For 12 films with (110) faces, we calculated the ionisation energy and minimum direct gap with PBEsol+D3 as implemented in GPAW 26.7.0. The calculations used structures that had previously been relaxed with PBEsol.

| crystal | crystal structure | film | ionisation energy (eV) | minimum direct gap (eV) |
|---|---|---|---|---|
| BPC2(110) | – | 11 Å, B at the surface | 5.06 | 0.40 |
| GaN(110) | zinc blende | 4.8 Å | 5.63 | 1.84 |
| BAs(110) | zinc blende | 8.5 Å | 5.09 | 1.28 |
| ZnSnP2(110) | I-42d | 7.9 Å | 5.17 | 1.11 |
| Cu4SeO(110) | P-43m | 13.2 Å | 4.96 | 0.46 |
| SiC(110) | zinc blende | 6.2 Å, H-capped | 5.08 | 2.43 |
| MgSe(110) | zinc blende | 8.4 Å | 6.39 | 2.75 |
| GaSb(110) | zinc blende | 17.3 Å | 4.50 | 0.57 |
| ZnS(110) | zinc blende | 7.6 Å | 6.06 | 2.46 |
| BP(110) | zinc blende | 6.4 Å | 5.76 | 1.45 |
| Na2ZnGeO4(110) | C222_1 | 10.9 Å | 5.50 | 2.68 |
| InSb(110) | – | 9 Å, Sb at the surface | 4.57 | 0.81 |

On the whole, the minimum direct gap and the ionisation energy rise together, with a larger minimum direct gap mostly matching a higher ionisation energy. A departure from this pattern appears for SiC(110) and ZnSnP2(110). The minimum direct gap is larger for SiC(110) (2.43 eV) than for ZnSnP2(110) (1.11 eV), yet the ionisation energy is lower for SiC(110) (5.08 eV) than for ZnSnP2(110) (5.17 eV). The highest ionisation energy in the table belongs to MgSe(110), at 6.39 eV, and the lowest ionisation energy to GaSb(110), at 4.50 eV.